# The outward shift of the neighbours and defect formation energy of point defects in crystals that contain indium

Calculated outward shift of the neighbours and defect formation energy are given for 11 point defects in crystals that contain indium. The calculations were done with PET-OMAD-S in UPET.

| crystal | crystal structure | defect | mean outward shift of neighbours (Å) | defect formation energy (eV) |
|---|---|---|---|---|
| In4SbAsP2 | Pmm2 | As-on-In antisite (next to 2 P and 2 Sb), cell of 32 atoms | −0.05 | 1.2 |
| GaIn2Sb3 | P3m1 | In vacancy (site 2 of 2), cell of 23 atoms | −0.49 | 2.1 |
| Lu3In2N5 | C2/m | N vacancy (site 3 of 3), cell of 29 atoms | −0.03 | 1.3 |
| GaInAs2 | R3m | As-on-Ga antisite, cell of 28 atoms | 0.09 | 1.7 |
| In7Bi | P-6m2 | In vacancy (site 1 of 3), cell of 23 atoms | −0.05 | 0.3 |
| In2SbP | P3m1 | In vacancy (next to 1 P and 3 Sb), cell of 35 atoms | −0.54 | 1.7 |
| In3Sb2As | P3m1 | In vacancy (next to 1 As and 3 Sb), cell of 23 atoms | −0.49 | 2.4 |
| Ga3InAs4 | Amm2 | As vacancy (next to 3 Ga and 1 In), cell of 31 atoms | −0.20 | 2.3 |
| Y3Sc2InN6 | Pmm2 | N vacancy (site 4 of 6), cell of 23 atoms | 0.01 | 2.5 |
| In2Bi | P6_3/mmc | In vacancy (11-fold site), cell of 35 atoms | −0.03 | 0.5 |
| GaInAsP | Cm | P-on-As antisite (next to 1 Ga and 3 In), cell of 36 atoms | −0.07 | −0.1 |

At the top of the range in defect formation energy stands the N vacancy in Y3Sc2InN6, with 2.5 eV. At the bottom stands the P-on-As antisite in GaInAsP, with −0.1 eV. Between defect formation energy and outward shift of the neighbours, no clear connection appears in this table.